The volume per atom, transverse speed of sound and Young's modulus below were calculated for 20 crystals that contain antimony with PBE, using VASP 6.6.1.

| crystal | structure | volume per atom (Å³) | transverse speed of sound (km/s) | Young's modulus (GPa) |
|---|---|---|---|---|
| Li3SbTe4 | P-43m | 39.8 | 0.99 | 8 |
| Na2LiSbI6 | P4/m | 39.9 | 1.05 | 12 |
| PtSb | NiAs type | 21.4 | 1.61 | 88 |
| RuSb4 | P2_1/c | 25.8 | 1.87 | 72 |
| In6SbAs2P3 | P31m | 29.1 | 2.25 | 65 |
| In3SbP2 | I-4m2 | 29.6 | 2.25 | 65 |
| Al2Ga3InSb6 | P3m1 | 31.2 | 2.29 | 65 |
| Al3InSb4 | Pmm2 | 31.7 | 2.42 | 66 |
| Ni3Sb | Cu3Au type | 13.0 | 2.56 | 166 |
| KSbS2 | R-3m | 26.6 | 2.61 | 60 |
| AlSb | wurtzite | 30.2 | 2.63 | 71 |
| Al2GaSb2As | P3m1 | 27.9 | 2.70 | 78 |
| LuY2Ni3Sb3 | P3m1 | 21.1 | 2.72 | 143 |
| VFeSb | half-Heusler | 16.2 | 2.77 | 160 |
| LuSbO4 | P2_12_12 | 12.9 | 2.80 | 161 |
| Al6Sb5P | Cm | 28.4 | 2.82 | 78 |
| Na6BiSbO8 | P2 | 13.2 | 2.94 | 100 |
| Al2Ga2SbAs2P | P2 | 24.4 | 3.01 | 95 |
| Al4SbAs3 | Amm2 | 25.2 | 3.11 | 91 |
| AlBSbAs | R3m | 21.6 | 3.40 | 129 |

By and large, the crystals with the larger volume per atom are those with the lower Young's modulus. Against this tendency, the volume per atom of AlSb exceeds that of KSbS2 (30.2 Å³ against 26.6 Å³), while its Young's modulus is higher: 71 GPa against 60 GPa. The highest Young's modulus belongs to Ni3Sb (166 GPa), the lowest to Li3SbTe4 (8 GPa).